# Calculated band gaps for crystals of space group R-3c

This page collects the calculated band gaps of 10 crystals of space group R-3c, obtained with HSEsol in the unnamed plane-wave code. Relaxation of the structures was done earlier with PBEsol, not with the method used here. Mean atomic mass is fixed by the formula and is not a result of the calculations.

```
crystal,band gap (eV),mean atomic mass (u)
ScBO3,6.318,20.8
Li2Br3,0.000,50.7
Cu2Br3,0.000,73.4
YAlO3,6.751,32.8
GaBO3,6.117,25.7
AlInO3,3.647,38.0
ScAlO3,5.732,24.0
AlBO3,7.806,17.2
Au2Br3,0.000,126.7
K2Br3,0.000,63.6
```

Crystals that contain bromine (4 in the table) average 0.000 eV in band gap, the rest 6.062 eV. Where the band gap is larger, the mean atomic mass is usually lower. One exception is YAlO3 compared with ScAlO3: a larger band gap (6.751 eV against 5.732 eV), but a higher mean atomic mass (32.8 u against 24.0 u).